Each row of the table is one of 11 crystals that contain tantalum, with its c-axis Drude plasma energy, c-axis product of resistivity and mean free path and basal-plane phonon-limited resistivity at 300 K as obtained from PBEsol calculations in the unnamed plane-wave code.

| crystal | structure | c-axis Drude plasma energy (eV) | c-axis product of resistivity and mean free path (×10⁻¹⁶ Ω m²) | basal-plane phonon-limited resistivity at 300 K (μΩ cm) |
|---|---|---|---|---|
| TaN | P-62m | 3.276 | 36.47 | 11 |
| Ta2Si | CdI2 type | 4.007 | 18.95 | 24 |
| TaSiGe | I4mm | 4.859 | 16.01 | 9 |
| TiTaC2 | R3m | 4.616 | 12.97 | 22 |
| TaVC2 | R-3m | 4.965 | 11.19 | 30 |
| TaWMoAs3 | P3m1 | 4.888 | 10.99 | 28 |
| ZrTaB2 | P4/mmm | 6.343 | 9.65 | 6 |
| ZrTaC2 | R-3m | 6.338 | 9.64 | 16 |
| Ta3NbN2 | P3m1 | 6.459 | 9.51 | 17 |
| Ta3C2 | R-3m | 6.335 | 9.15 | 18 |
| TaWMo | P3m1 | 7.562 | 7.79 | 4 |

Across most of the table, the crystals with a larger c-axis product of resistivity and mean free path are the ones with a lower c-axis Drude plasma energy. This does not hold for ZrTaB2 and Ta3C2. Although ZrTaB2 has the larger c-axis product of resistivity and mean free path of the two (9.65 ×10⁻¹⁶ Ω m² against 9.15 ×10⁻¹⁶ Ω m²), its c-axis Drude plasma energy is higher, at 6.343 eV against 6.335 eV. The highest c-axis Drude plasma energy in the table belongs to TaWMo (7.562 eV), and the lowest to TaN (3.276 eV).